## Computed density of states near the Fermi level, density and mean nearest-neighbour distance of crystals of space group I4/mmm

This table holds calculated density of states near the Fermi level, density and mean nearest-neighbour distance for 7 crystals of space group I4/mmm. The calculations used PBE and were run in CP2K.

| crystal | DOS within 0.2 eV of the Fermi level (states/eV per atom) | density (g/cm³) | mean nearest-neighbour distance (Å) |
|---|---|---|---|
| LaScPb | 1.5 | 7.05 | 3.2238 |
| LaScSn | 1.5 | 5.58 | 3.1933 |
| LaScGe | 1.3 | 5.39 | 3.0368 |
| TiW2 | 1.0 | 14.31 | 2.7210 |
| CaRu2P2 | 0.3 | 6.16 | 2.5091 |
| CoPt2Si6 | 0.2 | 7.55 | 2.4173 |
| LuNi2B2C | 0.5 | 8.50 | 1.8483 |

The mean nearest-neighbour distance and the density of states near the Fermi level tend to move together in this set: crystals with a larger mean nearest-neighbour distance usually have a higher density of states near the Fermi level. CaRu2P2 does not follow this: its mean nearest-neighbour distance is larger than that of LuNi2B2C (2.5091 Å against 1.8483 Å), yet its density of states near the Fermi level is lower (0.3 states/eV per atom against 0.5 states/eV per atom).